### Results for crystals of space group Pmm2 that contain oxygen: transverse speed of sound, shear modulus and longitudinal speed of sound

The values in this table come from MACE-MPA-0 calculations in MACE 0.3.16 and cover the transverse speed of sound, shear modulus and longitudinal speed of sound of 13 crystals of space group Pmm2 that contain oxygen. The formula alone fixes the mean atomic mass, so this column is not a calculated result.

```
crystal	transverse speed of sound (km/s)	shear modulus (GPa)	longitudinal speed of sound (km/s)	mean atomic mass (u)
TiSi2Ge4SnO16	4.89	131.08	8.4	32.05
Hf3Si2Ge2SnO16	3.95	112.29	7.1	46.32
SrCaNb2O6	3.45	60.22	6.9	40.95
NaLaSn2O6	3.44	71.43	6.3	49.53
BaCaZr2O6	3.41	58.06	6.4	45.59
BaZr2SnO6	3.24	60.63	6.1	53.45
Ti3NbO8	3.02	25.35	6.9	30.37
SrCaHf2O6	2.91	57.51	5.6	58.07
CaTi2PbO6	2.82	41.97	5.0	43.90
Zn2Cd2GeSnO8	2.76	47.54	5.6	48.21
Ba2LaInCu2O7	2.64	44.39	4.8	59.04
TiSnPb2O6	2.10	33.32	3.9	67.70
InCuSO	1.86	18.33	4.1	56.61
```

InCuSO marks the lower end of the shear modulus values with 18.33 GPa, and TiSi2Ge4SnO16 the upper end with 131.08 GPa. A higher transverse speed of sound tends to go with a higher shear modulus in this table. Counter to this tendency, the shear modulus of Ti3NbO8 (25.35 GPa) is lower than that of Zn2Cd2GeSnO8 (47.54 GPa), even though the transverse speed of sound of Ti3NbO8 is higher (3.02 km/s vs 2.76 km/s). Among the 3 crystals that contain germanium, the mean shear modulus is 96.97 GPa, against 47.12 GPa for all other entries.